## Results table: density, mean nearest-neighbour distance and maximum zone-centre phonon frequency without LO shift of crystals that contain silicon

Calculated with SevenNet-0 in SevenNet, the density, mean nearest-neighbour distance and maximum zone-centre phonon frequency without LO shift of 10 crystals that contain silicon are collected in the table below. No calculation is behind the mean atomic mass. It is fixed by the formula.

```
crystal,structure,density (g/cm³),mean nearest-neighbour distance (Å),mean atomic mass (u),"max. phonon at Γ, no LO shift (cm⁻¹)"
PdPt3Si2Ge2,Pm,11.5,2.45,112,345
Pt3Si7,Im-3m,8.2,2.47,78,408
Si3N4,I-43d,3.4,1.75,20,916
V10Si3Pb3,P-62m,8.0,2.47,76,413
NiIrRuSi6,I4mm,6.6,2.39,58,333
Si3Sn2,Cm,4.1,2.48,64,435
WSiGe2O8,P3,3.2,1.73,40,1018
HfSiSn2O8,P2,7.1,1.92,48,757
Mg2SiGeN4,Pc,3.7,1.87,26,854
LuMnCoSi2,I-4m2,7.8,2.44,69,374
```

The highest maximum zone-centre phonon frequency without LO shift in the table belongs to WSiGe2O8 (1018 cm⁻¹), the lowest to NiIrRuSi6 (333 cm⁻¹). Crystals with a higher maximum zone-centre phonon frequency without LO shift mostly have a lower density, though not in every case. Against the tendency, Pt3Si7 shows a higher maximum zone-centre phonon frequency without LO shift than NiIrRuSi6 (408 cm⁻¹ vs. 333 cm⁻¹), while its density is higher (8.2 g/cm³ vs. 6.6 g/cm³).